The numbers in this table are calculated, not measured: volume per atom and density for 15 crystals that contain arsenic, from r2SCAN+rVV10 runs in the unnamed plane-wave code. Mean atomic mass comes straight from the formula, not from the calculations.

```
crystal,volume per atom (Å³),density (g/cm³),mean atomic mass (u)
RhAsF6 (P4/mmm),9.6,6.341,36.5
BAs (zinc blende),13.6,5.236,42.9
GaAs3N4 (Pm),15.3,4.766,43.8
Be2As3P (Cm),16.1,4.693,45.6
AlAs (zinc blende),22.7,3.727,51.0
GaAs (P6_3/mmc),22.3,5.390,72.3
GaAs (zinc blende),22.5,5.335,72.3
As2Se (I4_1/amd),21.3,5.944,76.3
Al2TlAs3 (P-3m1),20.7,6.460,80.5
Al2TlAs3 (Cmmm),22.6,5.910,80.5
RhAsBr6 (P4/mmm),22.4,6.081,82.2
SbAsSe4 (P4/mmm),24.9,5.708,85.4
Nb2SnAs4 (P-42m),25.5,5.612,86.3
InAs (zinc blende),28.1,5.602,94.9
Lu3SbAs4 (Pm-3m),23.2,8.449,118.3
```

On the whole, crystals with a larger volume per atom also have a higher mean atomic mass, though not every pair follows this. AlAs and Al2TlAs3 (P-3m1) don't fit this. The volume per atom of AlAs is larger (22.7 Å³ vs. 20.7 Å³), but its mean atomic mass of 51.0 u is lower than the 80.5 u of Al2TlAs3 (P-3m1). Of all crystals in the table, InAs has the largest volume per atom (28.1 Å³) and RhAsF6 the smallest volume per atom (9.6 Å³).